**Calculated elastic constant C44 and Debye temperature of crystals that contain ruthenium**

Elastic constant C44 and Debye temperature, calculated with MACE-MPA-0 in MACE, for 18 crystals that contain ruthenium. Values are below.

| crystal | structure | C44 (GPa) | elastic Debye temperature (K) |
|---|---|---|---|
| AlCdCoRu | P4mm | 89.9 | 347 |
| CoRuSi2 | P4/mmm | 78.0 | 499 |
| MnCoRuSi | F-43m | 127.2 | 510 |
| CdAu2Ru2Ge | P-6m2 | 16.0 | 208 |
| Cu3Ru | P-6m2 | 52.5 | 353 |
| CoRu2Mo | P-6m2 | 93.1 | 437 |
| BaSrRu2O6 | Fm-3m | 70.6 | 429 |
| Ru2SiGe | P4/mmm | 74.9 | 454 |
| TaAlRu2 | P4/mmm | 120.8 | 458 |
| FeRu | P4/nmm | 172.6 | 493 |
| CaRu2AsP | I4mm | 29.0 | 352 |
| LaRu3As2 | P6/mmm | 65.1 | 360 |
| Co2NiRu | R3m | 107.7 | 508 |
| TiAl2Ru3 | P-3m1 | 128.8 | 525 |
| TiRuTe | half-Heusler | 52.1 | 316 |
| Ti3Ru2 | I4/mmm | 69.5 | 461 |
| AlRu | NiAs type | 82.3 | 423 |
| KLaRu2O6 | P4/mmm | 61.5 | 434 |

The Debye temperature of TiAl2Ru3 is the highest here, 525 K. That of CdAu2Ru2Ge is the lowest, 208 K. Most crystals here follow one pattern. The higher the elastic constant C44, the higher the Debye temperature. A few break it. Compare AlCdCoRu and KLaRu2O6. AlCdCoRu has the higher elastic constant C44, 89.9 GPa against 61.5 GPa. But its Debye temperature is lower, 347 K against 434 K. AlRu also goes against the trend when compared with Ti3Ru2. Its elastic constant C44 is higher (82.3 GPa vs. 69.5 GPa). Yet its Debye temperature is lower (423 K vs. 461 K). The 3 crystals that contain silicon average 488 K in Debye temperature. The others average 407 K.